The table lists 9 point defects in crystals that contain phosphorus with their change in volume per atom and distance to the site's neighbours. We calculate all values with PBEsol in GPAW.

| crystal | crystal structure | defect | change in volume (%) | mean distance to neighbours (Å) |
|---|---|---|---|---|
| MoP | WC type | S-doped, cell of 36 atoms | 0.0 | 2.434 |
| AlIn2SbP2 | Imm2 | Sn-doped, cell of 30 atoms | 0.1 | 2.687 |
| In2AsP | P-4m2 | 12.5% Sn | 1.3 | 2.718 |
| Al2InP3 | P3m1 | Pb-doped, cell of 24 atoms | 3.1 | 2.673 |
| Na4PBr | R-3m | S-doped, cell of 24 atoms | -4.8 | 2.929 |
| Na2Ge3P3 | C2/m | Te-doped, cell of 48 atoms | 1.2 | 2.703 |
| Al5As3P2 | I-4m2 | Sn-doped, cell of 30 atoms | 1.3 | 2.622 |
| AlAgAs2P2 | C2 | Se-doped, cell of 24 atoms | 0.2 | 2.639 |
| HfRuP | P-62m | As-doped, cell of 27 atoms | 0.8 | 2.664 |

The change in volume per atom of Pb-doped Al2InP3 is 3.1 %. This is the largest value here. The smallest value belongs to S-doped Na4PBr, at -4.8 %. In this table the change in volume per atom and the distance to the site's neighbours show no clear relation.